What follows is a table of 11 films with (110) faces. The surface energy, density of states near the Fermi level and work function in it were calculated at the PBEsol level with VASP.

```
crystal,crystal structure,film,surface energy (J/m²),DOS within 0.2 eV of the Fermi level (states/eV per atom),work function (eV)
TaAlCo2(110),P4/mmm,7.9 Å,2.625,1.0,4.57
CoCu2(110),I4/mmm,8.7 Å,2.094,0.9,4.66
NiCu2Ag(110),P4mm,3.8 Å,1.681,1.1,4.88
CoGe(110),CsCl type,12.2 Å,0.799,0.6,4.70
TiW6(110),C2/m,13.0 Å,3.782,0.7,4.59
MgIn(110),P4/mmm,13.7 Å,0.677,0.4,3.98
FeCo2Pt3(110),P4/mmm,7.5 Å,2.540,1.3,5.14
BaMnAu2(110),P4/mmm,7.3 Å,0.457,0.6,2.61
NiSiGe(110),half-Heusler,3.9 Å,1.203,0.4,4.56
Hg(110),I4/mmm,13.4 Å,0.265,0.2,4.50
MnCo2Sb(110),Heusler,4.2 Å,1.673,1.1,4.40
```

The highest density of states near the Fermi level in the table belongs to FeCo2Pt3(110) (1.3 states/eV per atom). The lowest belongs to Hg(110) (0.2 states/eV per atom). There is a general tendency for the density of states near the Fermi level to be higher when the surface energy is higher, but it is a tendency, not a strict rule.

For TiW6(110) and NiCu2Ag(110), the surface energy is 3.782 J/m² and 1.681 J/m², and the density of states near the Fermi level is 0.7 states/eV per atom and 1.1 states/eV per atom. Here the crystal with the higher surface energy has the lower density of states near the Fermi level, against the tendency. A further case is CoCu2(110) against MnCo2Sb(110). With 2.094 J/m² against 1.673 J/m², CoCu2(110) has the higher surface energy, but its density of states near the Fermi level is lower: 0.9 states/eV per atom against 1.1 states/eV per atom. Splitting the table helps here: 5 crystals contain cobalt, with a mean density of states near the Fermi level of 1.0 states/eV per atom, while the others average 0.6 states/eV per atom.